Here we have calculated the gap between filled and empty levels and maximum atomic spin moment for 15 point defects in crystals that contain phosphorus, using HSEsol as the method and VASP as the program, and collected the results in a table. It is important to know that the atomic positions and cell shapes came from an earlier relaxation with PBEsol.

```
crystal        crystal structure                                                                                       defect  gap between filled and empty levels (eV)  max. spin moment of an atom (μB)
FePS3                          –                                                          Fe vacancy, sheet, cell of 29 atoms                                     1.901                              0.80
In2AsP                      P3m1                                    P-on-In antisite (next to 1 As and 3 P), cell of 36 atoms                                     0.727                              0.00
BaSrPI                       R3m                                                                 Ba vacancy, cell of 27 atoms                                     0.708                              0.23
Al2AsP                       R3m  Al vacancy (next to 3 As and 1 P), +1% biaxial strain in the (0001) plane, cell of 63 atoms                                     0.594                              0.28
NaPF6                        R-3                                                                  P vacancy, cell of 31 atoms                                     0.574                              0.77
BP                      wurtzite                                                                  P vacancy, cell of 47 atoms                                     0.540                              0.30
Al3Tl3SbAs2P3               P31m                                          Tl vacancy (next to 3 P and 1 Sb), cell of 35 atoms                                     0.194                              0.32
ScInPN                       R3m                                                                  P vacancy, cell of 27 atoms                                     0.082                              0.36
AlInP2                      P3m1                                                                   Si-doped, cell of 36 atoms                                     0.082                              0.12
Al4Sb3P                    P-43m                                                            Sb interstitial, cell of 33 atoms                                     0.055                              0.12
Al5Sb2P3                   I-4m2                                                                                        4% Zn                                     0.000                              0.04
Cd2PI                       P3m1                                                                  P vacancy, cell of 35 atoms                                     0.000                              0.04
KNiPS4                  P4_2/mnm                                                                   Ba-doped, cell of 28 atoms                                     0.000                              0.47
In6AsP5                     C222                                                                                       10% Ge                                     0.000                              0.19
Ti4PbP6O24                   R-3                                                   Ti vacancy (site 2 of 2), cell of 34 atoms                                     0.000                              0.63
```

The gap between filled and empty levels and the maximum atomic spin moment do not seem to follow each other in any clear way for the crystals listed. If we sort the table by maximum atomic spin moment, the Fe vacancy in FePS3 comes out on top with 0.80 μB, and the P-on-In antisite in In2AsP sits at the bottom with 0.00 μB.